### Density and band gap across crystals of space group Pm that contain arsenic

Listed here are 10 crystals of space group Pm that contain arsenic together with their density and band gap, each obtained from an r2SCAN calculation in VASP.

\begin{tabular}{lrr}
\hline
crystal & density (g/cm³) & band gap (eV) \\
\hline
Ga2In2AsP3 & 4.724 & 0.65 \\
Al5InSb5As & 4.412 & 1.08 \\
Al3InAs3P & 3.994 & 1.54 \\
Al5Ga3Sb4As4 & 4.504 & 0.37 \\
Ga6Sb2AsP3 & 4.929 & 0.52 \\
Al6As5P & 3.498 & 1.70 \\
Ga2InAs3 & 5.398 & 0.41 \\
Al2Tl2SbAsP2 & 5.664 & 0.00 \\
Ga4SbAsP2 & 4.887 & 0.60 \\
Al3InAs4 & 4.260 & 1.59 \\
\hline
\end{tabular}

No crystal here exceeds Al2Tl2SbAsP2 in density, and none falls below Al6As5P, whose value of 3.498 g/cm³ compares with 5.664 g/cm³ for Al2Tl2SbAsP2. Crystals with a higher density tend to have a smaller band gap, though the trend is not strict. Among the crystals that break the pattern are Ga6Sb2AsP3 and Al5Ga3Sb4As4, where a higher density for Ga6Sb2AsP3 (4.929 g/cm³ against 4.504 g/cm³) goes with a larger band gap (0.52 eV against 0.37 eV). Averaged over the 6 crystals that contain aluminium, the density is 4.389 g/cm³, against 4.984 g/cm³ for the rest.

Calculations of this kind do not show whether all of these crystals can actually be made, and some of them exist only on paper.